For 9 point defects in crystals that contain silver I calculated the defect formation energy and outward shift of the neighbours with r2SCAN in VASP. The results are in the table that follows.

| crystal | crystal structure | defect | defect formation energy (eV) | mean outward shift of neighbours (Å) |
|---|---|---|---|---|
| ScZrAgSe4 | Imma | Sc vacancy, cell of 27 atoms | 7.21 | 0.04 |
| AgHF2 | R-3m | Ag vacancy, cell of 31 atoms | 0.89 | 0.25 |
| LiAlAg2 | Heusler | Ag vacancy, cell of 31 atoms | 0.88 | -0.08 |
| Cu7AgO4 | R-3m | Cu vacancy (site 3 of 3), cell of 23 atoms | 0.78 | -0.11 |
| AgCl | rock salt | Ag vacancy, cell of 31 atoms | 0.68 | 0.08 |
| Cu3Ag | Cu3Au type | Ag-on-Cu antisite, cell of 32 atoms | 0.36 | 0.05 |
| Mg2Cd3Ag3 | P-6m2 | Ag-on-Mg antisite (site 2 of 2), cell of 24 atoms | 0.36 | -0.01 |
| ZnAg3 | P6_3/mmc | Zn-on-Ag antisite, cell of 24 atoms | 0.03 | -0.02 |
| Ti2Ag2SiGe | Pmn2_1 | Ti-on-Ag antisite (next to 2 Ag, 3 Ge, 1 Si and 6 Ti), cell of 24 atoms | -1.31 | -0.03 |

I find the largest outward shift of the neighbours for the Ag vacancy in AgHF2, 0.25 Å, and the smallest outward shift of the neighbours for the Cu vacancy in Cu7AgO4, -0.11 Å. I see no clear relation between outward shift of the neighbours and defect formation energy in this table.

The defects are neutral, and their energies are for atoms exchanged with the pure elements.